## Computed density and mean nearest-neighbour distance for crystals of two elements

The density and mean nearest-neighbour distance reported here for 8 crystals of two elements are calculated values. I obtained them with PET-MAD-S 1.6, as implemented in UPET 0.3.1, and list them in the table.

```
crystal,density (g/cm³),mean nearest-neighbour distance (Å)
CdPd (CsCl type),10.8,2.794
PtRh (P-3m1),16.8,2.689
IrSb3 (Im-3),9.1,2.635
Ti2Si (P-62m),4.4,2.585
Hf3S4 (C2/m),8.1,2.557
Al5Rh (I4/mcm),4.0,2.556
SiSn (Fmmm),4.3,2.519
SbS2 (C2/c),4.2,2.518
```

The mean nearest-neighbour distance and the density broadly go together in this table. A larger mean nearest-neighbour distance usually comes with a higher density. This does not hold for CdPd and PtRh. Although CdPd has the larger mean nearest-neighbour distance (2.794 Å against 2.689 Å), its density (10.8 g/cm³) is lower than that of PtRh (16.8 g/cm³). At 16.8 g/cm³, the density of PtRh is the highest in the table. The lowest density, 4.0 g/cm³, belongs to Al5Rh.